### Crystals of space group Fm-3m: calculated minimum direct gaps

For 12 crystals of space group Fm-3m I calculated the minimum direct gaps with G0W0@PBE, using VASP 6.6.1. The results are in the table. All structures had been relaxed with r2SCAN first, and the calculations here were done on those. The mean atomic mass was not a result of the calculations but followed from the formula.

| crystal | minimum direct gap (eV) | mean atomic mass (u) |
|---|---|---|
| BiF3 | 5.88 | 66.49 |
| Rb2NaRhF6 | 5.66 | 41.08 |
| Sr2AlSbO6 | 4.31 | 42.00 |
| Ba2TaGaO6 | 5.40 | 62.13 |
| K2NaAsCl6 | 5.14 | 38.88 |
| Rb2PdF6 | 6.09 | 43.48 |
| K2TaSbO6 | 4.52 | 47.69 |
| AsF3 | 3.53 | 32.98 |
| Rb2PbCl6 | 2.87 | 65.65 |
| SbF3 | 4.90 | 44.69 |
| Mg2FeH6 | 2.96 | 12.28 |
| K3Bi | 0.70 | 81.57 |

I could not see any clear link between the mean atomic mass and the minimum direct gap in these results. With only one element replaced by the next one down its group, the minimum direct gap went up each time (AsF3 3.53 eV, SbF3 4.90 eV, BiF3 5.88 eV).